GPAW 26.7.0 calculations at the WC level supplied the band gap, density and volume per atom of the 15 crystals of space group P3m1 collected here.

```
crystal      band gap (eV)  density (g/cm³)  volume per atom (Å³)
Al2InSb3               0.7              4.8                 30.72
MgCd2Se3               0.9              4.9                 27.44
Hg6SeS5                0.0              7.6                 26.25
Cd2Hg2SeS3             0.0              6.4                 25.99
MgCdS2                 1.9              3.5                 23.62
Zn3Cd3Se2S4            1.1              4.9                 22.93
Zn3HgSe2S2             0.7              5.8                 22.31
GeSn2C                 0.0              6.2                 21.74
AlGaAsP                1.0              3.9                 21.73
BeCdSeS                1.0              4.7                 20.55
LiAlS2                 1.4              2.1                 19.64
AlAgS2                 1.8              4.6                 17.96
AlGa2SbN2              0.0              5.5                 16.04
ZrCo6Si4Ge2            0.0              7.4                 12.18
ScBN2                  2.0              3.5                  9.97
```

Of all the crystals listed, Hg6SeS5 has the highest density (7.6 g/cm³) and LiAlS2 the lowest density (2.1 g/cm³). Where the density is higher, the band gap is usually smaller. MgCd2Se3 and Al2InSb3 do not fit the pattern. The density of MgCd2Se3, 4.9 g/cm³, is higher than that of Al2InSb3, 4.8 g/cm³, but its band gap is larger: 0.9 eV versus 0.7 eV.